**Table of computed net spin moment per atom, density and mean nearest-neighbour distance for crystals that contain chromium**

We compute the net spin moment per atom, density and mean nearest-neighbour distance of 9 crystals that contain chromium with PBE, using Quantum ESPRESSO 7.5, and collect the results in the table below. The mean atomic mass does not come from the calculations but follows directly from the formula.

```
crystal             net moment per atom (μB)  mean atomic mass (u)  density (g/cm³)  mean nearest-neighbour distance (Å)
CrSi2 (fluorite)                         0.9                    36             3.92                               2.4600
MgCr2O4 (spinel)                         0.9                    27             4.27                               2.0000
SrNbCrPbO6 (F-43m)                       0.3                    54             7.04                               2.1530
CrSi (CsCl type)                         0.7                    40             5.53                               2.4994
Ti6CrAlC4 (P-6m2)                        0.2                    35             4.58                               2.2267
CrInO3 (R3c)                             0.6                    43             6.34                               2.0191
ScCrO3 (R3c)                             0.6                    29             4.48                               2.0052
CrGeO4 (Cmmm)                            0.3                    31             5.34                               1.9016
HfNbCr2N2 (P4mm)                         0.0                    67             9.62                               2.0990
```

The density and the mean atomic mass follow a common trend: where the density is higher, the mean atomic mass is usually higher too. Compared with CrSi2, ScCrO3 has a higher density (4.48 g/cm³ against 3.92 g/cm³), yet a lower mean atomic mass (29 u against 36 u), contrary to the trend. The lower density of CrSi2 compared with ScCrO3, despite its heavier atoms, follows from the room those atoms take up: the volume per atom is 15.28 Å³ for CrSi2 and 10.75 Å³ for ScCrO3. Density is mean atomic mass over volume per atom. With 9.62 g/cm³, HfNbCr2N2 reaches the highest density of the set. CrSi2 marks the other end with 3.92 g/cm³. Whether all of these crystals can be prepared remains open from such calculations, since some exist only on paper.